Calculated values of Poisson's ratio, lattice parameter a, elastic constant C11 and density of states at the Fermi level for 6 crystals with the rock-salt structure follow. All runs used PBE in the unnamed plane-wave code.

| crystal | Poisson's ratio | a (Å) | C11 (GPa) | DOS at the Fermi level (states/eV per atom) |
|---|---|---|---|---|
| TiN | 0.223 | 4.2468 | 584.34 | 0.43 |
| TiC | 0.211 | 4.3329 | 512.68 | 0.15 |
| ScAs | 0.240 | 5.4836 | 192.33 | 0.13 |
| NbN | 0.324 | 4.4211 | 643.25 | 0.49 |
| ScSb | 0.276 | 5.8874 | 151.56 | 0.17 |
| ScP | 0.232 | 5.3123 | 219.08 | 0.13 |

The elastic constant C11 tends to be lower where the lattice parameter a is larger. One exception: NbN has a larger lattice parameter a than TiN (4.4211 Å against 4.2468 Å), while its elastic constant C11 is higher (643.25 GPa against 584.34 GPa).

The elastic constant C11 is highest for NbN (643.25 GPa) and lowest for ScSb (151.56 GPa). Moving one element down its group gives ScP 219.08 GPa, ScAs 192.33 GPa, ScSb 151.56 GPa. The elastic constant C11 falls throughout. The 3 crystals that contain scandium have a mean elastic constant C11 of 187.66 GPa, the others one of 580.09 GPa.